### Table of degree of spin polarisation near the Fermi level, net spin moment per atom and density of states near the Fermi level, crystals that contain aluminium

This table covers 8 crystals that contain aluminium. The columns give degree of spin polarisation near the Fermi level, net spin moment per atom and density of states near the Fermi level, calculated with PBEsol in CP2K. Before these calculations, the structures had been relaxed with PBE.

```
crystal    structure  degree of spin polarisation (%)  net moment per atom (μB)  DOS within 0.2 eV of the Fermi level (states/eV per atom)
MnAlFeSb        P2_1                               45                       0.9                                                      0.827
Al2Co2Pt      I4/mmm                               61                       0.5                                                      0.829
Al2Co2Cu      I4/mmm                               54                       0.5                                                      0.715
AlNi6Ru       P4/mmm                               24                       0.5                                                      1.038
Y2MnAlO6         R-3                              100                       0.4                                                      0.390
La2MnAlO6        R-3                              100                       0.4                                                      0.299
AlCo         WC type                               23                       0.3                                                      0.607
Al2CoRh       P4/mmm                               32                       0.1                                                      0.317
```

Where the density of states near the Fermi level is higher, the net spin moment per atom is mostly larger too. Compare AlNi6Ru and MnAlFeSb. For AlNi6Ru, the density of states near the Fermi level is 1.038 states/eV per atom, for MnAlFeSb it is 0.827 states/eV per atom. So the density of states near the Fermi level of AlNi6Ru is higher. But the net spin moment per atom of AlNi6Ru, 0.5 μB, is smaller than that of MnAlFeSb, 0.9 μB. MnAlFeSb and Al2Co2Pt have nearly the same density of states near the Fermi level, 0.827 states/eV per atom and 0.829 states/eV per atom. Their net spin moment per atom differs clearly: 0.9 μB against 0.5 μB.